### Point defects in crystals that contain aluminium: density of states near the Fermi level, distance to the site's neighbours and change in volume per atom

This table gives calculated values of the density of states near the Fermi level, distance to the site's neighbours and change in volume per atom for 9 point defects in crystals that contain aluminium, with every calculation done in VASP 6.6.1 at the PBEsol level.

| crystal | crystal structure | defect | DOS within 0.4 eV of the Fermi level (states/eV per atom) | mean distance to neighbours (Å) | change in volume (%) |
|---|---|---|---|---|---|
| Ti3Ta3Al2C4 | P3m1 | 11.1% V | 0.37 | 1.9954 | -0.820 |
| TiTaAl2 | Cmmm | Zr-doped, cell of 36 atoms | 0.64 | 2.8759 | 0.908 |
| NbAl | Cmmm | 5.56% Zn | 0.54 | 2.8547 | -0.259 |
| SrAl4 | I4/mmm | Cs-doped, cell of 25 atoms | 0.28 | 3.5115 | 2.121 |
| Al3GaNi4 | P4/mmm | 8.33% In | 0.44 | 2.5768 | 1.812 |
| Zr4Al2CN | P-3m1 | Ta-doped, cell of 32 atoms | 0.39 | 2.1754 | -1.198 |
| ZrAl6W | C2/m | 5.56% Sn, +1% biaxial strain in the (001) plane | 0.30 | 2.9048 | 0.767 |
| AlCoCu | half-Heusler | Mn-doped, cell of 24 atoms | 1.00 | 2.3351 | 0.109 |
| Ti4Al3Mo | Cm | 25% Nb, −3% biaxial strain in the (100) plane | 0.85 | 2.9216 | 0.371 |

The two ends of the range of distance to the site's neighbours are Cs-doped SrAl4, with the largest distance to the site's neighbours of 3.5115 Å, and Ti3Ta3Al2C4 with 11.1% V, with the smallest distance to the site's neighbours of 1.9954 Å. Crystals with a larger change in volume per atom tend to have a larger distance to the site's neighbours as well, although this is a general tendency and not a strict rule. Not all crystals fit this pattern, as the case of Al3GaNi4 with 8.33% In and Ti4Al3Mo with 25% Nb shows: the change in volume per atom of Al3GaNi4 with 8.33% In is larger (1.812 % against 0.371 %), while its distance to the site's neighbours is smaller (2.5768 Å against 2.9216 Å).